### Calculated band gap and effective electron mass of crystals that contain yttrium

This section turns to 8 crystals that contain yttrium, whose band gap and effective electron mass were computed with MS2 as implemented in VASP and are listed in the table that follows. Structural relaxation had been performed earlier with r2SCAN, and the resulting crystal structures were used as they were. It should be kept in mind that the mean atomic mass is determined by the formula and is not an outcome of the calculations.

| crystal | band gap (eV) | electron mass (mₑ) | mean atomic mass (u) |
|---|---|---|---|
| Y2Hf2O7 (C2/m) | 4.62 | 0.476 | 58.80 |
| LaYTaNbO8 (P2) | 3.80 | 2.290 | 52.47 |
| YScInN3 (C2/m) | 1.17 | 0.397 | 48.45 |
| YScGaN3 (C2/m) | 0.93 | 0.390 | 40.93 |
| Y2Ge2O7 (C2/m) | 4.39 | 0.438 | 39.55 |
| YScAlN3 (C2/m) | 0.60 | 0.316 | 33.81 |
| Y2Si2O7 (C2/m) | 5.17 | 0.525 | 31.45 |
| YSc2AlO6 (R-3) | 4.74 | 1.722 | 30.18 |

In most cases, a crystal whose effective electron mass is larger than that of another also has the larger band gap of the two, though some pairs depart from this pattern. LaYTaNbO8 runs against this tendency: its effective electron mass of 2.290 mₑ is larger than that of Y2Hf2O7 (0.476 mₑ), yet its band gap, 3.80 eV, is smaller than the 4.62 eV found for Y2Hf2O7. Each step down the group in the series YScAlN3 0.60 eV, YScGaN3 0.93 eV, YScInN3 1.17 eV brings an increase in the band gap. Of all the crystals listed, Y2Si2O7 shows the largest band gap (5.17 eV), while the smallest band gap belongs to YScAlN3 (0.60 eV). For the 5 crystals that contain oxygen, the band gap averages 4.54 eV, whereas for the remaining crystals it averages 0.90 eV.